## Calculated refractive index at 589 nm, energy of the first bright exciton and exciton binding energy of crystals that contain oxygen

For this exercise, 6 crystals that contain oxygen were calculated with HSE06+BSE in VASP, and the table gives their refractive index at 589 nm, energy of the first bright exciton and exciton binding energy. The atomic positions and cell shapes come from an earlier relaxation with HSE06. No calculation is needed for the mean atomic mass, which is determined by the formula alone.

| crystal | structure | mean atomic mass (u) | refractive index at 589 nm | first bright exciton (eV) | binding energy of the lowest direct exciton (eV) |
|---|---|---|---|---|---|
| Mg5ZnO6 | P-6m2 | 24 | 1.803 | 3.8 | 0.8 |
| MgSiO3 | Cmcm | 20 | 1.841 | 6.6 | 0.5 |
| LiNbO3 | P4mm | 30 | 2.192 | 3.6 | 0.6 |
| NaNbO3 | P4mm | 33 | 2.355 | 3.5 | 0.5 |
| AlCuO2 | P6_3/mmc | 31 | 2.460 | 3.6 | 0.6 |
| BaTiO3 | P4mm | 47 | 2.475 | 3.4 | 0.4 |

On the whole, a higher mean atomic mass goes with a higher refractive index at 589 nm in this table. A case that runs against it is Mg5ZnO6, whose mean atomic mass of 24 u exceeds the 20 u of MgSiO3, while its refractive index at 589 nm of 1.803 is lower than the value for MgSiO3, 1.841. Looking down the refractive index at 589 nm column, the largest value belongs to BaTiO3 (2.475) and the smallest to Mg5ZnO6 (1.803).